## Densities of states near the Fermi level for a set of crystals that contain boron

The densities of states near the Fermi level listed here for 11 crystals that contain boron are calculated values. We obtained them with LDA in FLEUR MaX-R8.1. The structures used here are not relaxed with the same method. They were relaxed earlier with r2SCAN. No calculation went into the mean atomic mass. It is derived from the formula of each crystal.

```
crystal  structure  DOS within 0.2 eV of the Fermi level (states/eV per atom)  mean atomic mass (u)
Hf3B2       P4/mbm                                                      0.912                 111.4
Mo2B        I4/mcm                                                      0.719                  67.6
MoB2      I4_1/amd                                                      0.433                  39.2
NbB2      I4_1/amd                                                      0.335                  38.2
BAs      NiAs type                                                      0.323                  42.9
TaB2      I4_1/amd                                                      0.302                  67.5
ScBP2        P-3m1                                                      0.274                  29.4
RuB2          Pmmn                                                      0.212                  40.9
OsB2          Pmmn                                                      0.204                  70.6
TaB      rock salt                                                      0.187                  95.9
AlBSb2         R3m                                                      0.045                  70.3
```

The highest density of states near the Fermi level here is that of Hf3B2, 0.912 states/eV per atom, and the lowest is that of AlBSb2, 0.045 states/eV per atom. The mean atomic mass and the density of states near the Fermi level do not follow each other in any clear way here. The mean atomic mass is almost the same for Mo2B (67.6 u) and TaB2 (67.5 u), yet the density of states near the Fermi level differs clearly, 0.719 states/eV per atom against 0.302 states/eV per atom.